The elastic constant C11, elastic constant C44, bulk modulus and Debye temperature of 18 crystals of three elements appear in the table that follows. They come from calculations with PET-OMat-S+D3(BJ), carried out in UPET 0.3.1.

| crystal | C11 (GPa) | C44 (GPa) | bulk modulus (GPa) | elastic Debye temperature (K) |
|---|---|---|---|---|
| TlHO2 (Pa-3) | 162.05 | 37 | 121 | 295.5 |
| LuVS4 (I4_1/amd) | 124.89 | 25 | 67 | 270.9 |
| In4As3P (R3m) | 97.03 | 23 | 56 | 244.8 |
| In2AsP (P3m1) | 96.34 | 23 | 58 | 255.4 |
| Zn2TeS (P3m1) | 93.43 | 17 | 59 | 244.4 |
| Zn2TeSe (R3m) | 90.41 | 19 | 53 | 229.5 |
| Sr3AsCl3 (Pm-3m) | 89.12 | 15 | 35 | 271.6 |
| Y2MgS4 (spinel) | 85.01 | 33 | 66 | 313.6 |
| Li2HCl (R-3m) | 78.20 | 24 | 36 | 535.7 |
| Ga4In3Sb7 (R3m) | 75.27 | 19 | 43 | 204.5 |
| Hg6TeS5 (P31m) | 68.56 | 9 | 52 | 139.2 |
| Na3SbS3 (R3c) | 61.39 | 20 | 29 | 280.9 |
| Cd2TeS (I-42d) | 57.05 | 20 | 47 | 168.4 |
| Cd2HgTe3 (I-4m2) | 56.06 | 16 | 38 | 128.7 |
| RbMgSb (P4/nmm) | 51.89 | 9 | 24 | 192.5 |
| Mg3PbSe4 (P-43m) | 49.60 | 1 | 42 | 85.2 |
| Hg4Te3Se (P-43m) | 48.84 | 19 | 40 | 131.5 |
| K2NiCl4 (P4/mmm) | 32.96 | 11 | 16 | 230.0 |

Crystals with a higher Debye temperature tend, on the whole, to have a higher elastic constant C44 as well. Compare Sr3AsCl3 with Cd2TeS. The Debye temperature of Sr3AsCl3 is higher (271.6 K against 168.4 K), while its elastic constant C44 is lower (15 GPa against 20 GPa).